## Table of crystals of space group Cmcm that contain gallium with their density, formation energy and mean nearest-neighbour distance

The following table collects calculated density, formation energy and mean nearest-neighbour distance for 9 crystals of space group Cmcm that contain gallium. We obtain them with PET-OMat-S in UPET.

| crystal | density (g/cm³) | formation energy (eV/atom) | mean nearest-neighbour distance (Å) |
|---|---|---|---|
| Al2GaN3 | 4.385 | -0.97 | 1.9043 |
| LaGa | 6.177 | -0.59 | 2.9363 |
| LaGa2Co | 7.054 | -0.49 | 2.6233 |
| ThGa4Co | 8.722 | -0.48 | 2.5791 |
| CaGa | 3.468 | -0.46 | 2.9324 |
| Ga2Tl2Te3Se | 6.671 | -0.42 | 2.7900 |
| Al2GaAs3 | 4.240 | -0.14 | 2.4959 |
| VGa | 7.021 | -0.12 | 2.5387 |
| MnGa6 | 6.878 | -0.03 | 2.5431 |

Across the table, the mean nearest-neighbour distance and the formation energy vary without any evident connection. The lowest formation energy belongs to Al2GaN3 (-0.97 eV/atom), the highest formation energy to MnGa6 (-0.03 eV/atom). Although the mean nearest-neighbour distance of ThGa4Co (2.5791 Å) almost equals that of MnGa6 (2.5431 Å), their formation energies differ clearly: -0.48 eV/atom against -0.03 eV/atom.